Crystals that contain sulfur and their calculated density, formation energy and mean nearest-neighbour distance

We calculate the density, formation energy and mean nearest-neighbour distance of 10 crystals that contain sulfur with LDA, using SIESTA, and collect the values in the table below. The formula fixes the mean atomic mass, so this column does not depend on the calculations.

<table>
<tr><th>crystal</th><th>structure</th><th>density (g/cm³)</th><th>formation energy (eV/atom)</th><th>mean nearest-neighbour distance (Å)</th><th>mean atomic mass (u)</th></tr>
<tr><td>Hg6TeS5</td><td>P31m</td><td>7.880</td><td>-0.308</td><td>2.5478</td><td>124.3</td></tr>
<tr><td>CdPb3S4</td><td>R-3m</td><td>7.538</td><td>-0.692</td><td>2.8476</td><td>107.8</td></tr>
<tr><td>CuSO4</td><td>F-43m</td><td>2.270</td><td>-1.095</td><td>1.5441</td><td>26.6</td></tr>
<tr><td>Nb3MoS8</td><td>R3m</td><td>4.938</td><td>-1.311</td><td>2.4216</td><td>52.6</td></tr>
<tr><td>ZrHfSO</td><td>P3m1</td><td>9.407</td><td>-2.266</td><td>2.3932</td><td>79.4</td></tr>
<tr><td>In2Ni3S2</td><td>R-3m</td><td>7.352</td><td>-0.535</td><td>2.2922</td><td>67.1</td></tr>
<tr><td>WSnS4</td><td>P2_1/m</td><td>6.169</td><td>-0.634</td><td>2.4720</td><td>71.8</td></tr>
<tr><td>Ba3CaRu2S9</td><td>P-3m1</td><td>4.706</td><td>-1.316</td><td>2.5340</td><td>62.8</td></tr>
<tr><td>Mo4Te5SeS2</td><td>P3m1</td><td>7.386</td><td>-0.457</td><td>2.5864</td><td>97.1</td></tr>
<tr><td>GeSnSeS3</td><td>P3m1</td><td>4.806</td><td>-0.363</td><td>2.5385</td><td>61.1</td></tr>
</table>

The table shows a general tendency for the mean atomic mass to increase along with the mean nearest-neighbour distance, although not in every case. The tendency does not hold for GeSnSeS3 and ZrHfSO. With 2.5385 Å against 2.3932 Å, GeSnSeS3 has the larger mean nearest-neighbour distance, yet its mean atomic mass is lower: 61.1 u against 79.4 u.

A close match in mean nearest-neighbour distance, 2.5478 Å for Hg6TeS5 and 2.5340 Å for Ba3CaRu2S9, comes here with a clear gap in mean atomic mass, 124.3 u against 62.8 u. The mean nearest-neighbour distance ranges from 1.5441 Å for CuSO4 to 2.8476 Å for CdPb3S4.